This section reports calculated density, density of states near the Fermi level and volume per atom for 10 crystals that contain tantalum. All values come from PBEsol calculations carried out in Quantum ESPRESSO.

| crystal | structure | density (g/cm³) | DOS within 0.2 eV of the Fermi level (states/eV per atom) | volume per atom (Å³) |
|---|---|---|---|---|
| TaAlC2 | P4/mmm | 9.3 | 0.228 | 10.366 |
| Ta2NbN3 | P-6 | 12.2 | 0.104 | 11.225 |
| HfTa2NbC4 | I4/mmm | 12.6 | 0.286 | 11.229 |
| Ta3NbC5 | Cm | 10.9 | 0.396 | 11.814 |
| TiTaC2 | P6_3mc | 8.8 | 0.442 | 11.989 |
| Ta2W2CN3 | Cm | 13.1 | 0.473 | 12.387 |
| HfTaNbRu3 | P4mm | 13.2 | 0.841 | 15.806 |
| Ta2V | I4/mmm | 14.2 | 1.470 | 16.092 |
| TaW | P2_1/m | 18.4 | 0.735 | 16.477 |
| TaHg3 | Cu3Au type | 16.8 | 0.314 | 19.337 |

Of the crystals listed, Ta2V has the highest density of states near the Fermi level, at 1.470 states/eV per atom, and Ta2NbN3 the lowest density of states near the Fermi level, at 0.104 states/eV per atom. Crystals with a larger volume per atom tend, on the whole, to have a higher density of states near the Fermi level as well.

An exception is TaHg3 compared with Ta2W2CN3: although the volume per atom of TaHg3 is larger (19.337 Å³ against 12.387 Å³), its density of states near the Fermi level is lower (0.314 states/eV per atom against 0.473 states/eV per atom). A near match in volume per atom, 15.806 Å³ for HfTaNbRu3 and 16.092 Å³ for Ta2V, does not carry over to the density of states near the Fermi level, which is 0.841 states/eV per atom and 1.470 states/eV per atom respectively.